Collected below are 10 point defects in crystals that contain indium and their outward shift of the neighbours, maximum shift of a host atom, gap between filled and empty levels and defect formation energy, each value the result of a PBE+D3(BJ) calculation in Quantum ESPRESSO.

```
crystal      crystal structure                                                                                defect  mean outward shift of neighbours (Å)  max. shift of a host atom (Å)  gap between filled and empty levels (eV)  defect formation energy (eV)
GaIn3Se4                  P3m1                                            In vacancy (site 2 of 3), cell of 31 atoms                                 -0.41                           1.68                                      0.00                           2.2
GaIn3Te2Se2               P3m1                                            In vacancy (site 3 of 3), cell of 31 atoms                                 -0.76                           1.34                                      0.00                           1.8
Ga2In2TeSe3               P3m1    Ga vacancy (site 2 of 2), −3% biaxial strain in the (0001) plane, cell of 31 atoms                                 -0.55                           1.17                                      0.00                           1.7
Ga3InSe3S                 P3m1                                            Ga vacancy (site 3 of 3), cell of 31 atoms                                 -0.45                           0.86                                      0.00                           2.5
Ga3InTeSe3                P3m1  Se vacancy (site 2 of 3), −2.4% biaxial strain in the (0001) plane, cell of 31 atoms                                 -0.28                           0.29                                      0.27                           1.8
InSe                  P6_3/mmc                Se vacancy, +1.5% biaxial strain in the (0001) plane, cell of 31 atoms                                 -0.26                           0.26                                      0.32                           1.5
In4Se3S                   P3m1                                            Se vacancy (site 2 of 3), cell of 31 atoms                                 -0.27                           0.28                                      0.41                           2.2
GaIn3Se3S                 P3m1                                                   In-on-Ga antisite, cell of 32 atoms                                  0.13                           0.17                                      0.43                           0.1
In2SeS                    P3m1                                      S-on-Se antisite (site 2 of 2), cell of 32 atoms                                 -0.03                           0.03                                      0.48                          -0.3
GaInS2                     R3m                                            S vacancy (next to 3 In), cell of 27 atoms                                 -0.27                           0.31                                      1.13                           1.9
```

Where the maximum shift of a host atom is larger, the outward shift of the neighbours is mostly smaller. The In vacancy in GaIn3Se4 and the Ga vacancy in Ga2In2TeSe3 go against this tendency. The In vacancy in GaIn3Se4 has the larger maximum shift of a host atom (1.68 Å against 1.17 Å), yet its outward shift of the neighbours is larger than that of the Ga vacancy in Ga2In2TeSe3: -0.41 Å compared with -0.55 Å. For maximum shift of a host atom, the 7 crystals that contain gallium average 0.83 Å, against 0.19 Å for the others. All defects here are neutral, and their energies refer to atoms exchanged with the pure elements.